## Minimum direct gap and mean nearest-neighbour distance of crystals that contain antimony, a worked exercise

The minimum direct gap and mean nearest-neighbour distance of 16 crystals that contain antimony appear in the table that follows. They come from calculations with rVV10, carried out in the unnamed code. The mean atomic mass is not a result of the calculations. It follows directly from the chemical formula. These calculations say nothing about whether each crystal can be made, and a number of them exist only on paper.

| crystal | structure | minimum direct gap (eV) | mean nearest-neighbour distance (Å) | mean atomic mass (u) |
|---|---|---|---|---|
| Ge2Sb2Te5 | P-3m1 | 0.367 | 3.05 | 114 |
| Bi3SbTe6 | Cm | 0.157 | 3.13 | 151 |
| Sb2TeSe2 | R3m | 0.283 | 2.97 | 106 |
| SnBiSbTe4 | C2/m | 0.233 | 3.14 | 137 |
| B6SbN5 | R32 | 0.902 | 1.55 | 21 |
| Sb6Te4Se4S | Cm | 0.187 | 2.95 | 106 |
| ScGe2SbSe5 | P3m1 | 0.671 | 2.78 | 79 |
| InGe2SbSe5 | P3m1 | 0.583 | 2.81 | 86 |
| GeBiSbTe4 | R3m | 0.366 | 3.06 | 131 |
| Sb2S3 | R-3m | 0.263 | 2.76 | 68 |
| GeSnSb4Te8 | C2/m | 0.155 | 3.07 | 121 |
| Bi4Sb2Te9 | C2/m | 0.161 | 3.12 | 149 |
| NbPb2SbO6 | Pmm2 | 1.206 | 2.07 | 73 |
| ScGeSnSbSe5 | P3m1 | 0.710 | 2.82 | 84 |
| AlB2Sb3 | Amm2 | 0.518 | 2.23 | 69 |
| SbTeI | P3m1 | 0.731 | 3.11 | 125 |

The mean nearest-neighbour distance is largest for SnBiSbTe4 (3.14 Å) and smallest for B6SbN5 (1.55 Å). Crystals with a higher mean atomic mass tend, on the whole, to have a larger mean nearest-neighbour distance as well. This does not hold for every pair. Although the mean atomic mass of NbPb2SbO6 (73 u) is higher than that of Sb2S3 (68 u), the mean nearest-neighbour distance of NbPb2SbO6 is smaller: 2.07 Å against 2.76 Å.